# Energy above the bulk, mean nearest-neighbour distance and layer spacing of sheets that contain tungsten

Listed below are the energy above the bulk, mean nearest-neighbour distance and layer spacing of 10 sheets that contain tungsten. All values were calculated with PET-OMAD-S+D3(BJ) using UPET.

```
crystal       form  energy above the bulk (J/m²)  mean nearest-neighbour distance (Å)  layer spacing (Å)
WSeS      5 layers                          0.96                               2.4312             6.0195
WTeS      3 layers                          0.96                               2.5039             6.3269
WMoS4     2 layers                          0.94                               2.3833             5.8788
WMoSe4    2 layers                          0.92                               2.5063             6.2301
WMo2S6    2 layers                          0.92                               2.3820             5.8258
W5Se4S6   2 layers                          0.91                               2.4185             6.0463
W2MoTeS5  2 layers                          0.90                               2.4185             6.1300
WO2       2 layers                          0.65                               2.0301             5.0835
Cu2WS4    2 layers                          0.61                               2.2429             4.8015
WMoO4     2 layers                          0.61                               2.0134             5.0544
```

A tendency is seen for the mean nearest-neighbour distance to be larger in crystals whose layer spacing is larger. An exception is W2MoTeS5: its layer spacing is larger than that of WSeS (6.1300 Å against 6.0195 Å), yet its mean nearest-neighbour distance is smaller (2.4185 Å against 2.4312 Å). A mean layer spacing of 6.0986 Å is found for the 3 crystals that contain selenium, compared with 5.5858 Å for the rest.